### Volume per atom, band gap and density for a set of crystals of space group P3 that contain germanium

Below are volume per atom, band gap and density for 12 crystals of space group P3 that contain germanium, as obtained from calculations with PBE in VASP 6.6.1.

```
crystal      volume per atom (Å³)  band gap (eV)  density (g/cm³)
Si2GeSnS8                   31.91            0.7              2.2
Si2GeCO8                    14.08            4.0              2.6
ZrSiGe2O8                   19.99            3.6              2.7
SiGe3O8                     17.59            3.5              2.9
HfSi2GeO8                   19.22            4.4              3.1
Si2GeSnSe8                  38.47            0.0              3.2
RbKAl2Ge2O8                 16.32            3.7              3.3
HfSiGe2O8                   19.92            3.6              3.3
Si2GeSnTe8                  51.06            0.0              3.4
Si5Ge7                      22.19            0.2              4.0
Si5GeSnC5                   12.82            1.8              4.2
Ge7Pb5                      31.40            0.0              6.8
```

Volume per atom and band gap tend to move in opposite directions here. Crystals with a larger volume per atom mostly show a smaller band gap. HfSi2GeO8 and Si5GeSnC5 do not follow this tendency. HfSi2GeO8 has the larger volume per atom (19.22 Å³ against 12.82 Å³), but its band gap is larger (4.4 eV against 1.8 eV). The volume per atom increases steadily through the series Si2GeSnS8 31.91 Å³, Si2GeSnSe8 38.47 Å³, Si2GeSnTe8 51.06 Å³, in which one element is replaced by the next heavier member of its group. Si2GeSnTe8 has the largest volume per atom, at 51.06 Å³. Si5GeSnC5 has the smallest, at 12.82 Å³. Separating the 4 crystals that contain tin from the others gives mean volumes per atom of 33.56 Å³ and 20.09 Å³, respectively.

Limitation: calculations like these say nothing about whether every crystal listed can be made. Several exist only on paper.